**Calculated effective electron mass, effective hole mass and elastic constant C33 of crystals of three elements**

The following values of the effective electron mass, effective hole mass and elastic constant C33 refer to 15 crystals of three elements and were obtained from HSE06 calculations performed with VASP.

\begin{tabular}{lrrr}
\hline
crystal & electron mass (mₑ) & hole mass (mₑ) & C33 (GPa) \\
\hline
CsZnSb (P-6m2) & 0.089 & 0.15 & 37.8 \\
CsZnAs (P-6m2) & 0.105 & 0.20 & 55.8 \\
MgPbP2 (I-42d) & 0.113 & 0.24 & 79.9 \\
GaAgSe2 (I-42d) & 0.118 & 0.31 & 66.8 \\
AlAgTe2 (I-42d) & 0.140 & 0.33 & 58.9 \\
AlCuTe2 (I-42d) & 0.142 & 0.33 & 81.4 \\
AlAgTe2 (P-4m2) & 0.147 & 0.31 & 63.5 \\
MgCdSe2 (P-4m2) & 0.166 & 0.42 & 61.3 \\
Ga2SiSe (I-42d) & 0.192 & 0.22 & 103.5 \\
CsZnP (P-6m2) & 0.209 & 0.27 & 59.6 \\
AlAgS2 (P3m1) & 0.216 & 0.66 & 182.3 \\
CdSiP2 (I-42d) & 0.329 & 0.30 & 111.6 \\
MgSiP2 (I-42d) & 0.337 & 0.36 & 89.9 \\
ScInS2 (R-3m) & 0.670 & 0.29 & 106.7 \\
ScCuS2 (R-3m) & 0.696 & 0.47 & 223.9 \\
\hline
\end{tabular}

The elastic constant C33 and the effective electron mass tend to increase together: where the elastic constant C33 is higher, the effective electron mass is mostly larger too. An exception is MgPbP2 compared with CsZnP: its elastic constant C33 is higher, 79.9 GPa against 59.6 GPa, yet its effective electron mass, 0.113 mₑ, is smaller than the 0.209 mₑ of CsZnP. The 3 crystals that contain sulfur have a mean elastic constant C33 of 171.0 GPa, against 72.5 GPa for the remaining entries. Of all entries, the elastic constant C33 is highest for ScCuS2 and lowest for CsZnSb, the values being 223.9 GPa and 37.8 GPa respectively.